The numbers below are calculated, not measured: Young's modulus and density for 10 crystals that contain mercury, obtained with Stillinger-Weber in LAMMPS 22 Jul 2025.

```
crystal,structure,Young's modulus (GPa),density (g/cm³)
HgS,wurtzite,65,7.687
CdHg7Te2S6,P3m1,55,7.577
CdHg3Te3Se,Cm,45,7.576
Cd2Hg2Te3S,Pm,49,6.891
Zn2CdHg2Te5,Cm,47,6.759
Cd3HgTe3S,Ima2,55,6.283
Zn2Cd2HgSe3S2,Cm,82,5.802
Zn3CdHg2S6,P1,67,5.601
Cd4HgS5,P3m1,94,5.407
Zn2CdHgS4,P-42m,74,5.339
```

The density ranges from 5.339 g/cm³ for Zn2CdHgS4 up to 7.687 g/cm³ for HgS. Looking down the columns, crystals with a higher density usually show a lower Young's modulus. Compare HgS with Zn2CdHg2Te5. Although HgS has the higher density, 7.687 g/cm³ against 6.759 g/cm³, its Young's modulus of 65 GPa is higher than that of Zn2CdHg2Te5, 47 GPa.